Calculated band gap and mean nearest-neighbour distance for crystals of space group Cc

The table lists band gap and mean nearest-neighbour distance for 12 crystals of space group Cc. I calculated every value with r2SCAN, running GPAW.

| crystal | band gap (eV) | mean nearest-neighbour distance (Å) |
|---|---|---|
| SnSeS | 1.9 | 2.4546 |
| AlIn2N3 | 1.1 | 1.9811 |
| GeO2 | 4.2 | 1.7489 |
| Ge3Sn | 0.0 | 2.5114 |
| WMoN2 | 0.0 | 2.1476 |
| SiO2 | 6.4 | 1.6174 |
| InCuSeS | 0.2 | 2.3838 |
| GaIn2Sb3 | 0.2 | 2.7071 |
| Cu2SnTe3 | 0.0 | 2.6052 |
| SnO2 | 2.9 | 1.9280 |
| ZrTi3Si4 | 0.0 | 2.4927 |
| SiC3 | 1.7 | 1.6515 |

The largest mean nearest-neighbour distance belongs to GaIn2Sb3 (2.7071 Å), while SiO2 has the smallest (1.6174 Å). On the whole, the band gap falls as the mean nearest-neighbour distance rises in this table. GaIn2Sb3 and WMoN2 go the other way. The mean nearest-neighbour distance is 2.7071 Å for GaIn2Sb3 and 2.1476 Å for WMoN2, so larger for GaIn2Sb3, but the band gap of GaIn2Sb3 is larger, 0.2 eV against 0.0 eV. Comparing SnSeS with AlIn2N3 also breaks the pattern. With 2.4546 Å, SnSeS has the larger mean nearest-neighbour distance of the two (against 1.9811 Å for AlIn2N3), while its band gap of 1.9 eV is larger than the 1.1 eV of AlIn2N3. In the series SiO2 1.6174 Å, GeO2 1.7489 Å, SnO2 1.9280 Å, only one element changes, moving down its group, and the mean nearest-neighbour distance goes up every time.